## On the mean nearest-neighbour distance, density and formation energy of crystals of three elements

For 20 crystals of three elements, mean nearest-neighbour distance, density and formation energy were calculated with MACE-MPA-0 in MACE and are tabulated below. Mean atomic masses come directly from the formulas, not from the calculations.

<table>
<tr><th>crystal</th><th>structure</th><th>mean nearest-neighbour distance (Å)</th><th>density (g/cm³)</th><th>formation energy (eV/atom)</th><th>mean atomic mass (u)</th></tr>
<tr><td>SiSnS4</td><td>C2</td><td>2.2132</td><td>2.69</td><td>-0.413</td><td>45.84</td></tr>
<tr><td>Sc3RuC4</td><td>Immm</td><td>1.8764</td><td>5.13</td><td>-0.548</td><td>35.50</td></tr>
<tr><td>Ba3SeO2</td><td>I4/mmm</td><td>2.7219</td><td>5.15</td><td>-2.210</td><td>87.16</td></tr>
<tr><td>In6SbAs5</td><td>P31m</td><td>2.6933</td><td>5.34</td><td>-0.227</td><td>98.77</td></tr>
<tr><td>SrSnO3</td><td>P6_3/mmc</td><td>2.2577</td><td>5.38</td><td>-2.081</td><td>50.87</td></tr>
<tr><td>ZnGeO2</td><td>R-3m</td><td>2.2377</td><td>5.95</td><td>-1.045</td><td>42.50</td></tr>
<tr><td>MnHgSe2</td><td>R3m</td><td>2.6063</td><td>6.02</td><td>-0.332</td><td>103.37</td></tr>
<tr><td>CuBiSe2</td><td>R3m</td><td>2.5756</td><td>6.49</td><td>-0.153</td><td>107.62</td></tr>
<tr><td>Mo2Si3Ge</td><td>Amm2</td><td>2.6100</td><td>6.91</td><td>-0.401</td><td>58.13</td></tr>
<tr><td>MnNiSb</td><td>I-4m2</td><td>2.5645</td><td>7.53</td><td>-0.234</td><td>78.46</td></tr>
<tr><td>ZnPb3Se4</td><td>R-3m</td><td>2.9678</td><td>7.71</td><td>-0.497</td><td>125.36</td></tr>
<tr><td>Pb2TeSe</td><td>R-3m</td><td>3.1706</td><td>7.87</td><td>-0.498</td><td>155.24</td></tr>
<tr><td>HfTiO4</td><td>P4/mmm</td><td>2.1333</td><td>7.91</td><td>-3.274</td><td>48.39</td></tr>
<tr><td>MnFeNi6</td><td>Cmmm</td><td>2.4919</td><td>8.51</td><td>-0.112</td><td>57.87</td></tr>
<tr><td>Co2NiSn</td><td>F-43m</td><td>2.5734</td><td>9.34</td><td>0.065</td><td>73.82</td></tr>
<tr><td>Co3Ni2Ru</td><td>Pmmm</td><td>2.4576</td><td>9.45</td><td>0.091</td><td>65.88</td></tr>
<tr><td>Ag4Hg4Pd</td><td>I4/mmm</td><td>2.8846</td><td>12.58</td><td>0.007</td><td>148.92</td></tr>
<tr><td>Mn2Au3Rh3</td><td>P-4m2</td><td>2.7685</td><td>13.42</td><td>-0.075</td><td>126.19</td></tr>
<tr><td>Co3Ni2Pt3</td><td>R3m</td><td>2.5530</td><td>13.89</td><td>0.021</td><td>109.93</td></tr>
<tr><td>Ta2CN</td><td>I4_1/amd</td><td>2.1594</td><td>14.44</td><td>-0.824</td><td>96.98</td></tr>
</table>

A higher mean atomic mass mostly goes with a larger mean nearest-neighbour distance. An exception: Co3Ni2Pt3 has the higher mean atomic mass (109.93 u against 87.16 u for Ba3SeO2) but a smaller mean nearest-neighbour distance (2.5530 Å against 2.7219 Å). Of all entries, Pb2TeSe has the largest mean nearest-neighbour distance, at 3.1706 Å, and Sc3RuC4 the smallest, at 1.8764 Å.